### Calculated formation energy and volume per atom of crystals of space group Pmn2_1

In this example, 15 crystals of space group Pmn2_1 are compared. Their formation energy and volume per atom were calculated with PBEsol, using Quantum ESPRESSO. The mean atomic mass is not calculated in the same way as the other columns. It is obtained from the formula alone.

```
crystal,mean atomic mass (u),formation energy (eV/atom),volume per atom (Å³)
GaInSb2,107.0,-0.0710,31.400
GaIn2Sb2As,103.0,-0.1191,30.220
ZrPtGe2,107.9,-0.6266,17.360
TiPtGe2,97.1,-0.5460,16.205
ZrNiGe2,73.8,-0.5186,15.782
HfNiGe2,95.6,-0.4287,15.639
Ga2PN,46.1,-0.3010,15.268
TiNiGe2,63.0,-0.3929,14.290
NbMoO4,42.1,-2.2856,11.239
NbRuO4,43.0,-1.9322,11.088
GaAlN2,31.2,-1.0688,10.929
TiRuO4,35.5,-2.0909,10.369
B2AsN,27.6,-0.0240,9.470
SiGeO4,27.5,-2.2485,8.638
B2PN,16.7,-0.4153,8.550
```

Of all crystals in the table, GaInSb2 has the largest volume per atom, 31.400 Å³, while B2PN has the smallest volume per atom, 8.550 Å³. It can be seen that mean atomic mass and volume per atom mostly rise together: the crystals with a higher mean atomic mass usually have a larger volume per atom. The trend does not hold everywhere. Compared with GaInSb2, ZrPtGe2 has a higher mean atomic mass (107.9 u against 107.0 u), but its volume per atom is smaller (17.360 Å³ against 31.400 Å³).